### Table of Fermi velocity, net spin moment per atom and degree of spin polarisation near the Fermi level for crystals that contain manganese

For 16 crystals that contain manganese, Fermi velocity, net spin moment per atom and degree of spin polarisation near the Fermi level were computed at the r2SCAN level with VASP 6.6.1, as listed below. The crystal structures had been relaxed with PBEsol before these calculations. The mean atomic mass is not a calculated result. It follows from the formula.

| crystal | structure | mean atomic mass (u) | mean Fermi velocity (×10⁵ m/s) | net moment per atom (μB) | degree of spin polarisation (%) |
|---|---|---|---|---|---|
| Mn3Ga | I4/mmm | 58.6 | 3.54 | 0.5 | 60 |
| MnHgSeS | R3m | 91.6 | 3.35 | 0.7 | 7 |
| NbMnAs2 | P-3m1 | 74.4 | 3.35 | 0.7 | 33 |
| MnCoRuSi | F-43m | 60.8 | 1.87 | 1.0 | 88 |
| MnNi2Ge | Heusler | 61.2 | 5.13 | 1.1 | 21 |
| VMnSbAs | P3m1 | 75.6 | 3.17 | 1.1 | 20 |
| MnNiRhSn | F-43m | 83.8 | 4.30 | 1.2 | 45 |
| MnAlCoNi | P4mm | 49.9 | 4.57 | 1.2 | 16 |
| MnCo2Ge | Heusler | 61.4 | 5.63 | 1.3 | 83 |
| MnCrBiP | P3m1 | 86.7 | 3.49 | 1.4 | 26 |
| MnCoNi2 | P2/m | 57.8 | 3.10 | 1.6 | 59 |
| MnNiO2 | P4/mmm | 36.4 | 2.78 | 1.7 | 26 |
| MnFe | P4/nmm | 55.4 | 2.50 | 1.7 | 46 |
| MnInFeCo | F-43m | 71.1 | 2.63 | 1.7 | 61 |
| MnFe3 | Cmmm | 55.6 | 3.71 | 1.9 | 34 |
| MnFe3 | P2/m | 55.6 | 3.41 | 1.9 | 41 |

In this set, Fermi velocity shows no clear dependence on degree of spin polarisation near the Fermi level. Of all entries, MnCo2Ge reaches the highest Fermi velocity (5.63 ×10⁵ m/s), while MnCoRuSi has the lowest (1.87 ×10⁵ m/s).